## Calculated maximum zone-centre phonon frequency without LO shift, density, formation energy and mean nearest-neighbour distance of crystals that contain ruthenium

The table lists the maximum zone-centre phonon frequency without LO shift, density, formation energy and mean nearest-neighbour distance of 9 crystals that contain ruthenium, calculated with PET-OMat-S in UPET 0.3.1.

```
crystal	max. phonon at Γ, no LO shift (cm⁻¹)	density (g/cm³)	formation energy (eV/atom)	mean nearest-neighbour distance (Å)
NiCuRu (P3m1)	260.0	10.014	0.1692	2.5330
CuRu (Cmmm)	241.8	10.292	0.3931	2.5880
CoNi2RuSi8 (Cmmm)	393.2	5.085	-0.3795	2.3462
CoRu (CsCl type)	186.9	10.639	0.3332	2.5313
TiTaCoRu (Pmmm)	265.9	10.938	-0.3884	2.6650
Co3PtRu2Si3 (Amm2)	454.7	9.224	-0.2761	2.3732
MnCo2RuSn2 (P-3m1)	221.0	9.576	-0.0600	2.6173
Co3RuSi8 (Pmmm)	360.4	5.120	-0.3868	2.3475
CoNiRuGe6 (Imm2)	227.5	7.526	-0.1295	2.4729
```

CuRu shows the highest formation energy, 0.3931 eV/atom, while TiTaCoRu shows the lowest formation energy, -0.3884 eV/atom. Across the table, the formation energy generally falls as the maximum zone-centre phonon frequency without LO shift rises.

The tendency does not hold for Co3PtRu2Si3 and TiTaCoRu. Although Co3PtRu2Si3 has the higher maximum zone-centre phonon frequency without LO shift, 454.7 cm⁻¹ compared with 265.9 cm⁻¹, its formation energy of -0.2761 eV/atom is higher than the -0.3884 eV/atom of TiTaCoRu. The 3 crystals that contain silicon have a mean formation energy of -0.3475 eV/atom, the others one of 0.0529 eV/atom.